The table lists 11 crystals that contain barium with their minimum direct gap and effective electron mass, calculated with PBEsol in Quantum ESPRESSO. Prior to these calculations, all structures had been relaxed with PBE. The mean atomic mass requires no calculation beyond the formula.

```
crystal	structure	minimum direct gap (eV)	mean atomic mass (u)	electron mass (mₑ)
BaSnF4	P2_1	4.218	55.34	1.0
BaCaTi2O6	Amm2	2.567	36.91	0.8
Ba2Li2Mg2O5	P-3m1	2.021	37.92	0.7
BaSrSnPbO6	P3m1	1.566	64.69	0.4
BaPbSeS	R3m	1.611	113.89	0.2
BaZrO3	cubic perovskite	3.321	55.31	0.5
BaSrHf2O6	P4/mmm	3.930	67.79	0.5
BaSrF4	R-3m	6.449	50.16	0.5
BaSrTi2O6	Pm	2.634	41.67	0.8
BaSrTi2O6	P4mm	2.363	41.67	0.6
BaZrAl2O6	Imm2	3.259	37.85	1.5
```

The effective electron mass ranges from 0.2 mₑ for BaPbSeS to 1.5 mₑ for BaZrAl2O6. Where the mean atomic mass is higher, the effective electron mass is mostly smaller. An exception is BaSnF4: its mean atomic mass is higher than that of BaSrTi2O6 (P4mm) (55.34 u against 41.67 u), yet its effective electron mass is larger (1.0 mₑ against 0.6 mₑ).